For this sheet I ran r2SCAN calculations in the unnamed plane-wave code on 17 point defects in crystals that contain lithium. The table gives the resulting change in volume per atom and distance to the site's neighbours.

```
crystal	crystal structure	defect	change in volume (%)	mean distance to neighbours (Å)
Li2O	Pnma	12.5% P	23.883	2.458
Li3Bi	Fm-3m	Ca-doped, cell of 32 atoms	5.319	3.158
NaLiTaNbO6	R3	Pb-doped, cell of 40 atoms	4.474	2.558
Li7TaO6	R3	S-doped, cell of 56 atoms	3.522	2.297
Li5NCl2	R-3m	C-doped, cell of 32 atoms	2.271	2.140
LiCl	rock salt	Zn-doped, cell of 54 atoms	1.714	2.698
LiAlSi	P4/nmm	12.5% Cd	1.370	2.877
LiGeBO4	I-4	Mg-doped, −1.2% biaxial strain in the (001) plane, cell of 56 atoms	0.927	1.976
LiNbO3	R3c	12.5% Cu	0.799	2.386
LiMg7	P-6m2	16.7% Zr	0.562	3.155
Li2S	antifluorite	5% Cl	0.364	2.627
Li2Ga4PtRh	R-3m	14.3% Pd, +2% biaxial strain in the (0001) plane	0.033	2.705
Li5TaO5	C2/m	Nb-doped, cell of 66 atoms	-0.019	1.987
LiAuF6	R-3	Ag-doped, cell of 32 atoms	-0.420	1.896
Cs2LiYCl6	Fm-3m	Rb-doped, cell of 40 atoms	-0.507	3.676
Li2Mg	Cmcm	Pb-doped, cell of 36 atoms	-0.942	3.127
LiIn3	Cu3Au type	Zn-doped, cell of 32 atoms	-1.930	3.097
```

Knowing the change in volume per atom of a crystal in this table tells me little about its distance to the site's neighbours. I find the largest change in volume per atom for Li2O with 12.5% P (23.883 %) and the smallest for Zn-doped LiIn3 (-1.930 %).